### Crystals of space group Amm2 that contain oxygen and their calculated volume per atom, density and band gap

The following table covers 8 crystals of space group Amm2 that contain oxygen. Their volume per atom, density and band gap are not measured values but results of PBEsol calculations that I carried out with the unnamed code. The mean atomic mass in the table is not a result of the calculations but follows from the chemical formula.

| crystal | volume per atom (Å³) | density (g/cm³) | band gap (eV) | mean atomic mass (u) |
|---|---|---|---|---|
| HfWO5 | 14.0 | 7.473 | 0.000 | 63.2 |
| NaZr2FeO6 | 13.9 | 4.283 | 0.527 | 35.7 |
| LiZr2FeO6 | 13.8 | 4.111 | 0.472 | 34.1 |
| TiFeCoO5 | 10.0 | 5.032 | 0.000 | 30.3 |
| Mg5ZnO6 | 11.1 | 3.522 | 2.077 | 23.6 |
| KZr2FeO6 | 14.0 | 4.442 | 0.587 | 37.3 |
| RbZr2FeO6 | 14.1 | 4.941 | 0.615 | 42.0 |
| SnTeO5 | 14.1 | 5.473 | 0.000 | 46.6 |

The band gap increases steadily along LiZr2FeO6 0.472 eV, NaZr2FeO6 0.527 eV, KZr2FeO6 0.587 eV, RbZr2FeO6 0.615 eV, where only one element changes, descending one group. As a tendency, the band gap and the density run in opposite directions: the crystals whose band gap is larger mostly have a density that is lower. The tendency does not hold for RbZr2FeO6 and LiZr2FeO6. The band gap is 0.615 eV for RbZr2FeO6 and 0.472 eV for LiZr2FeO6, so it is larger for RbZr2FeO6, whereas the density of RbZr2FeO6 (4.941 g/cm³) is higher than that of LiZr2FeO6 (4.111 g/cm³).

Calculations with PBEsol generally give band gaps below the measured values. Such calculations cannot establish that all of these crystals can be made. Some of them have only been described on paper.